For 18 crystals of space group Pm-3, we calculated the mean nearest-neighbour distance and density of states near the Fermi level. The calculations used PBEsol and were carried out in VASP.

```
crystal  mean nearest-neighbour distance (Å)  DOS within 0.2 eV of the Fermi level (states/eV per atom)
Al7Mo                                   2.55                                                       0.26
AlGaW6                                  2.55                                                       0.39
V6FePt                                  2.36                                                       0.72
Cr6GaPb                                 2.21                                                       0.74
ZnNiW6                                  2.52                                                       0.74
AgPtMo6                                 2.55                                                       0.80
Nb6CoCu                                 2.57                                                       0.95
Ti6AuIr                                 2.54                                                       1.22
CoCuMo6                                 2.48                                                       1.23
CoNiMo6                                 2.48                                                       1.24
Zr6ZnPt                                 2.76                                                       1.26
Nb6AlBi                                 2.62                                                       1.28
Ti6ZnNi                                 2.49                                                       1.30
Ta6ZnNi                                 2.59                                                       1.38
Ta6AgAu                                 2.66                                                       1.39
Zr6ZnCo                                 2.72                                                       1.41
V6NiGe                                  2.36                                                       1.62
V6GaGe                                  2.41                                                       1.62
```

At the top of the mean nearest-neighbour distance scale sits Zr6ZnPt, with 2.76 Å. At the bottom sits Cr6GaPb, with 2.21 Å. The density of states near the Fermi level and the mean nearest-neighbour distance do not follow each other in any obvious way.